## The birefringence and density of crystals of space group P4/mmm

Here we turn to 9 crystals of space group P4/mmm. Their birefringence and density, as calculated with PBEsol in the unnamed plane-wave code, are listed in the table that follows.

```
crystal,"birefringence, extraordinary less ordinary index",density (g/cm³)
Ba2ZrGeO6,-0.0278,6.664
AlTlF4,-0.1148,6.055
BaSrO2,0.0000,5.649
BaYSe2F,-0.3897,5.079
Cs2BrCl,0.0026,4.392
CsRbF2,-0.0020,4.355
Cs2PtCl4,-0.0917,3.995
Li2BrCl,-0.0083,2.964
K2HF,-0.0100,2.052
```

In this table, the density and the birefringence show no clear relation to each other. The birefringence is highest for Cs2BrCl, where it reaches 0.0026, and lowest for BaYSe2F, where it comes to -0.3897.